The 6 point defects in crystals that contain germanium in the table below are compared by their change in volume per atom, density of states near the Fermi level and distance to the site's neighbours. Every entry is a calculated value, obtained with PBEsol as implemented in VASP 6.6.1.

\begin{tabular}{lrrrrr}
\hline
crystal & crystal structure & defect & change in volume (\%) & DOS within 0.4 eV of the Fermi level (states/eV per atom) & mean distance to neighbours (Å) \\
\hline
Ca2GeSn & Amm2 & 25\% In & 0.38 & 0.432 & 2.740 \\
WGe2SnO8 & Cmm2 & B-doped, cell of 24 atoms & 1.78 & 0.222 & 2.030 \\
Si4GeC3 & P-43m & Al-doped, cell of 32 atoms & 0.54 & 0.192 & 2.130 \\
PdPtGe & Pm & 16.7\% Zn & -0.09 & 0.191 & 2.753 \\
Si2GeSn & P3m1 & 11.1\% Bi & 0.80 & 0.153 & 2.679 \\
Si3Ge4Sn & P3m1 & Bi-doped, cell of 32 atoms & 0.80 & 0.150 & 2.677 \\
\hline
\end{tabular}

The largest change in volume per atom in the table belongs to B-doped WGe2SnO8 (1.78 %), the smallest to PdPtGe with 16.7% Zn (-0.09 %). The table points to an inverse tendency: the change in volume per atom mostly declines as the distance to the site's neighbours grows. The trend fails for Si2GeSn with 11.1% Bi against Al-doped Si4GeC3: Si2GeSn with 11.1% Bi leads in distance to the site's neighbours (2.679 Å against 2.130 Å), but its change in volume per atom is larger (0.80 % against 0.54 %).